### Calculated lattice parameter a, elastic constant C33 and transverse speed of sound of crystals of space group P4/mbm that contain germanium

The table below summarises the lattice parameter a, elastic constant C33 and transverse speed of sound of 7 crystals of space group P4/mbm that contain germanium. All values were obtained from PET-OMat-S calculations performed in UPET 0.3.1.

```
crystal	a (Å)	C33 (GPa)	transverse speed of sound (km/s)
Y2AgGe2	7.1717	133.6	2.65
Ga3Ge2	7.1819	54.1	1.71
Lu2AgGe2	7.0489	162.3	2.36
CaY2Ge2	7.6265	96.1	2.78
Gd2AgGe2	7.2378	129.5	2.13
Ge2Sn3	8.1963	58.6	1.31
Y2TiGe2	7.1572	139.6	3.08
```

- On the whole, the data show an inverse tendency, with a smaller lattice parameter a mostly found alongside a higher elastic constant C33.
- One exception is CaY2Ge2 relative to Ga3Ge2. The elastic constant C33 is 96.1 GPa for CaY2Ge2 and 54.1 GPa for Ga3Ge2, but the lattice parameter a of CaY2Ge2, 7.6265 Å, is larger than the 7.1819 Å of Ga3Ge2.
- The largest lattice parameter a in the table belongs to Ge2Sn3 (8.1963 Å), and the smallest to Lu2AgGe2 (7.0489 Å).
- The mean lattice parameter a is 7.1528 Å for the 3 crystals that contain silver and 7.5405 Å for all others.